The table lists the Fermi velocity and mean nearest-neighbour distance of 15 crystals that contain germanium. All values were calculated with PBE in CP2K.

```json
[
  {"crystal": "Ta2GeC", "structure": "P3m1", "mean Fermi velocity (×10⁵ m/s)": 3.85, "mean nearest-neighbour distance (Å)": 2.185},
  {"crystal": "TiNbGeC", "structure": "R3m", "mean Fermi velocity (×10⁵ m/s)": 4.23, "mean nearest-neighbour distance (Å)": 2.312},
  {"crystal": "Cr3Ge", "structure": "Cmmm", "mean Fermi velocity (×10⁵ m/s)": 3.05, "mean nearest-neighbour distance (Å)": 2.442},
  {"crystal": "W2SiGe", "structure": "P-6m2", "mean Fermi velocity (×10⁵ m/s)": 4.43, "mean nearest-neighbour distance (Å)": 2.535},
  {"crystal": "ZrSiGe2", "structure": "Amm2", "mean Fermi velocity (×10⁵ m/s)": 4.38, "mean nearest-neighbour distance (Å)": 2.544},
  {"crystal": "ZrTiGe", "structure": "R3m", "mean Fermi velocity (×10⁵ m/s)": 2.18, "mean nearest-neighbour distance (Å)": 2.579},
  {"crystal": "ZrTiGe2", "structure": "R-3m", "mean Fermi velocity (×10⁵ m/s)": 3.89, "mean nearest-neighbour distance (Å)": 2.645},
  {"crystal": "WSiGe", "structure": "I4mm", "mean Fermi velocity (×10⁵ m/s)": 4.71, "mean nearest-neighbour distance (Å)": 2.649},
  {"crystal": "TaNbGe", "structure": "P3m1", "mean Fermi velocity (×10⁵ m/s)": 3.95, "mean nearest-neighbour distance (Å)": 2.660},
  {"crystal": "ZrTiGe2", "structure": "Amm2", "mean Fermi velocity (×10⁵ m/s)": 3.76, "mean nearest-neighbour distance (Å)": 2.676},
  {"crystal": "RuWGe2", "structure": "Heusler", "mean Fermi velocity (×10⁵ m/s)": 3.34, "mean nearest-neighbour distance (Å)": 2.684},
  {"crystal": "ZrMoSiGe", "structure": "Pmmm", "mean Fermi velocity (×10⁵ m/s)": 5.36, "mean nearest-neighbour distance (Å)": 2.688},
  {"crystal": "ZrNbGe2", "structure": "Immm", "mean Fermi velocity (×10⁵ m/s)": 5.78, "mean nearest-neighbour distance (Å)": 2.711},
  {"crystal": "Ti2SiGe", "structure": "P4/mmm", "mean Fermi velocity (×10⁵ m/s)": 3.77, "mean nearest-neighbour distance (Å)": 2.739},
  {"crystal": "PtMoGe", "structure": "I4mm", "mean Fermi velocity (×10⁵ m/s)": 4.24, "mean nearest-neighbour distance (Å)": 2.765}
]
```

The highest Fermi velocity belongs to ZrNbGe2, at 5.78 ×10⁵ m/s. The lowest Fermi velocity belongs to ZrTiGe, at 2.18 ×10⁵ m/s. In this table the Fermi velocity and the mean nearest-neighbour distance show no clear relation. Compare Ta2GeC and ZrTiGe2 (R-3m). Fermi velocity: 3.85 ×10⁵ m/s and 3.89 ×10⁵ m/s. Mean nearest-neighbour distance: 2.185 Å and 2.645 Å. Similar Fermi velocity, different mean nearest-neighbour distance.